Computed maximum atomic spin moment and electron affinity of films that contain gadolinium

Using VASP 6.6.1 at the PBE level, we obtain the maximum atomic spin moment and electron affinity of 9 films that contain gadolinium, listed in the table.

```
crystal	crystal structure	film	max. spin moment of an atom (μB)	electron affinity (eV)
GdH3O3(0001)	P6_3/m	3.6 Å	6.8	1.6
GdCl3(0001)	P6_3/m	4.1 Å	6.8	5.6
GdO(110)	zinc blende	7.6 Å	6.8	2.6
GdInN2(11-20)	R-3m	3.5 Å	6.8	3.4
GdYSb2(11-20)	R-3m	4.4 Å	6.8	3.8
GdAgS2(11-20)	R3m	6.6 Å	6.8	3.8
KGdSeO(11-20)	R3m	7.7 Å	6.8	2.5
Gd2O3(0001)	P-3m1	17.9 Å	6.8	2.9
GdVO4(110)	I4_1/amd	10.3 Å	6.8	4.7
```

GdCl3(0001) has the largest electron affinity in the table (5.6 eV), and GdH3O3(0001) has the smallest electron affinity (1.6 eV). For these crystals, knowing the electron affinity tells us little about the maximum atomic spin moment. Grouping the 5 crystals that contain oxygen gives a mean electron affinity of 2.9 eV. Outside this group the mean is 4.1 eV.